**Computed density of states near the Fermi level, surface energy, maximum atomic spin moment and work function of films with (100) faces**

The calculations covered 8 films with (100) faces. They were done in VASP with PBEsol. The table records the density of states near the Fermi level, surface energy, maximum atomic spin moment and work function for each.

```
crystal       crystal structure   film  DOS within 0.2 eV of the Fermi level (states/eV per atom)  surface energy (J/m²)  max. spin moment of an atom (μB)  work function (eV)
MnCoB2(100)              Pmn2_1  6.0 Å                                                      0.501                    3.4                             2.829                5.01
CrNi3(100)               I4/mmm  5.2 Å                                                      1.508                    2.8                             2.793                4.80
Co4Ni(100)                 C2/m  3.5 Å                                                      1.325                    2.8                             1.789                4.64
VAl3(100)                I4/mmm  5.6 Å                                                      0.692                    2.1                             0.614                4.48
Mn2CuSn(100)               Ama2  8.6 Å                                                      0.794                    1.4                             3.288                4.46
InCo2Sb(100)               P2_1  9.9 Å                                                      1.048                    1.3                             1.079                4.22
CuSnO2(100)                I4mm  3.8 Å                                                      0.221                    0.4                             0.000                4.78
RbMnSb(100)              P4/nmm  9.2 Å                                                      0.795                    0.4                             3.637                2.57
```

Among the crystals that contain cobalt, 3 in all, the surface energy averaged 2.5 J/m². The remaining crystals averaged 1.4 J/m². A higher surface energy generally went with a larger work function. This was a tendency, not a strict rule. Mn2CuSn(100) went against this. Its surface energy was higher than that of CuSnO2(100) (1.4 J/m² against 0.4 J/m²). Yet its work function was smaller: 4.46 eV against 4.78 eV.